# Mean nearest-neighbour distance, static permittivity and electronic permittivity for a set of crystals that contain oxygen

Below are 7 crystals that contain oxygen with their mean nearest-neighbour distance, static permittivity and electronic permittivity, all calculated with PBEsol using VASP.

```
crystal	mean nearest-neighbour distance (Å)	static relative permittivity	electronic relative permittivity
ScGa2Cu3O6 (C2/m)	1.8847	12.43	6.053
BaSrTiO4 (I4mm)	2.1554	168.58	5.174
ZrHf2TiO8 (C222)	2.0004	20.71	4.787
Sr2NbGaO6 (Fm-3m)	2.1325	38.58	4.767
HfO2 (I4_1/amd)	2.0480	12.78	4.140
Si3GeO8 (Cmmm)	1.7828	11.50	3.670
MgAlGaO4 (R3m)	1.9282	12.79	3.520
```

Where the mean nearest-neighbour distance is larger, the static permittivity tends to be higher as well. Compare HfO2 and ZrHf2TiO8: HfO2 has the larger mean nearest-neighbour distance (2.0480 Å, 2.0004 Å), but the lower static permittivity (12.78, 20.71). BaSrTiO4 has the largest mean nearest-neighbour distance in the table, 2.1554 Å. Si3GeO8 has the smallest mean nearest-neighbour distance, 1.7828 Å.